14 films that contain iron were calculated with PBEsol in VASP. The table gives their surface energy and net spin moment per atom.

```
crystal	crystal structure	film	surface energy (J/m²)	net moment per atom (μB)
VFe(110)	CsCl type	4.0 Å	2.603	0.015
FeCoTe2(100)	Imm2	7.9 Å	0.798	0.414
RbFeS2(001)	C2/c	9.5 Å	0.554	0.500
CrFeB2(010)	Pmc2_1	8.1 Å	3.701	0.627
FeMo2(11-20)	CdI2 type	6.5 Å	2.888	0.799
NbFeO4(010)	Cmmm	13.4 Å	0.287	0.814
FeNi2Pt2(10-11)	R-3m	6.9 Å	2.307	0.885
ZnFeNi2(110)	Pmmm	6.1 Å	1.962	0.923
FeSe(10-10)	NiAs type	12.9 Å	0.816	0.986
FeCo2Ni4(11-20)	R-3m	6.1 Å	2.712	1.298
FeCu(11-20)	R-3m	8.7 Å	2.254	1.319
AlFe2Co(110)	P4/mmm	3.8 Å	2.270	1.599
FeCo3(111)	Cu3Au type	4.0 Å	2.534	1.895
MnFe2Co(110)	P4mm	7.9 Å	2.912	2.071
```

The net spin moment per atom is largest for MnFe2Co(110) at 2.071 μB and smallest for VFe(110) at 0.015 μB. Surface energy and net spin moment per atom look unrelated across these entries.